### Point defects in crystals that contain oxygen: gap between filled and empty levels and maximum atomic spin moment

The table below gives the gap between filled and empty levels and maximum atomic spin moment of 13 point defects in crystals that contain oxygen, calculated with PBEsol in Quantum ESPRESSO 7.5. The structures used here had already been relaxed with another method, PBE.

```
crystal	crystal structure	defect	gap between filled and empty levels (eV)	max. spin moment of an atom (μB)
KBe2BO3F2	R32	Si-doped, cell of 36 atoms	1.643	0.09
SiGeO4	C222_1	6.25% N	0.916	0.55
HfSiO4	I4_1/amd	25% Nb	0.682	0.53
Ta2O5	Cmmm	Mo-doped, cell of 28 atoms	0.378	0.38
MgZnGeO4	I2_12_12_1	Ge vacancy, cell of 27 atoms	0.333	0.71
YSc3O6	R3	Sc vacancy (site 3 of 3), cell of 39 atoms	0.287	0.48
HfO2	I4_1/amd	Nb-doped, cell of 30 atoms	0.258	0.43
YTaO4	P2/c	Y-on-Ta antisite, cell of 24 atoms	0.137	0.46
Si2GeO6	C2	25% Al	0.000	0.20
Be2Al3GaO8	Pm	Al vacancy (site 1 of 3), cell of 41 atoms	0.000	0.77
CsBe2BO3F2	R32	B vacancy, cell of 35 atoms	0.000	0.65
BaSr2MgGe2O8	P-3m1	P-doped, cell of 28 atoms	0.000	0.30
Y2O3	R-3c	Hg-doped, cell of 30 atoms	0.000	0.13
```

The maximum atomic spin moment runs from 0.09 μB for Si-doped KBe2BO3F2 up to 0.77 μB for the Al vacancy in Be2Al3GaO8. Sorting the table by maximum atomic spin moment does not put the gap between filled and empty levels in any recognisable order.